# The maximum zone-centre phonon frequency without LO shift, shear modulus and Debye temperature of crystals that contain niobium from calculation

This table holds calculated maximum zone-centre phonon frequency without LO shift, shear modulus and Debye temperature for 13 crystals that contain niobium. The calculations used PET-OMat-S and were run in UPET.

\begin{tabular}{lrrrr}
\hline
crystal & structure & max. phonon at Γ, no LO shift (cm⁻¹) & shear modulus (GPa) & elastic Debye temperature (K) \\
\hline
NbAl3C4 & Cmmm & 747 & 110.8 & 758 \\
Nb3CrN4 & Imm2 & 673 & 180.9 & 733 \\
Nb4CrCN4 & R3m & 665 & 118.5 & 594 \\
HfTaNbC3 & I4mm & 624 & 178.4 & 571 \\
Ta6NbC7 & Immm & 620 & 176.3 & 538 \\
TaNbMoP3 & Amm2 & 399 & 122.5 & 510 \\
TaNb3As2N2 & Pmm2 & 511 & 117.1 & 486 \\
TiNbSi2 & Immm & 386 & 69.0 & 482 \\
Nb5P6 & P6\_3/mcm & 397 & 54.4 & 398 \\
Nb3Mn3Al2 & R3m & 333 & 57.1 & 388 \\
NbNiPt & Imm2 & 202 & 84.8 & 347 \\
NbV2Al & Ama2 & 331 & 22.4 & 262 \\
Nb15In & Pm-3m & 219 & 19.0 & 192 \\
\hline
\end{tabular}

The shear modulus and the Debye temperature tend to move together in this set: crystals with a higher shear modulus usually have a higher Debye temperature. An exception to this is Ta6NbC7. Its shear modulus (176.3 GPa) is higher than that of NbAl3C4 (110.8 GPa), yet its Debye temperature (538 K) is lower than the 758 K of NbAl3C4. I split the table into the 4 crystals that contain tantalum and the others. The mean shear modulus is 148.6 GPa in the first group and 79.7 GPa in the second.